## Formation energy, density and band gap of crystals that contain bromine

For 9 crystals that contain bromine, we calculated the formation energy, density and band gap with revTPSS in VASP, and the results are collected in the table below.

| crystal | structure | formation energy (eV/atom) | density (g/cm³) | band gap (eV) |
|---|---|---|---|---|
| Ti2PBr | P-6m2 | -0.9100 | 5.21 | 0.000 |
| Zn2PBr | P-6m2 | -0.0256 | 4.69 | 0.000 |
| Cs2Tl2Br3Cl3 | Fmm2 | -1.2831 | 4.44 | 0.749 |
| Tl3SbBr6 | Fm-3m | -0.7255 | 5.00 | 1.012 |
| CaCdAsBr | Pmm2 | -0.8511 | 3.60 | 1.221 |
| Cs2Ga2Br3Cl3 | Fmm2 | -1.3561 | 3.93 | 1.260 |
| Ca2PBr | P-6m2 | -1.4273 | 2.49 | 1.500 |
| Cs3SbBr6 | Fm-3m | -1.4406 | 3.46 | 3.027 |
| CaBr2 | fluorite | -2.1298 | 3.63 | 4.135 |

Among the crystals listed, the highest formation energy is found for Zn2PBr, at -0.0256 eV/atom, while CaBr2 has the lowest, at -2.1298 eV/atom. Crystals with a higher formation energy tend to have a smaller band gap. For Tl3SbBr6 and Ti2PBr, the trend does not hold: the formation energy is -0.7255 eV/atom for Tl3SbBr6 and -0.9100 eV/atom for Ti2PBr, whereas the band gap is 1.012 eV and 0.000 eV, respectively, so the band gap of Tl3SbBr6 is larger. Nor does the tendency hold for CaCdAsBr and Cs2Tl2Br3Cl3. Here the formation energy of CaCdAsBr, -0.8511 eV/atom, is higher than the -1.2831 eV/atom of Cs2Tl2Br3Cl3, but the corresponding band gap values are 1.221 eV and 0.749 eV, so the band gap of CaCdAsBr is larger. Of the crystals in the table, 3 contain calcium. Their mean formation energy is -1.4694 eV/atom, whereas that of the others is -0.9568 eV/atom.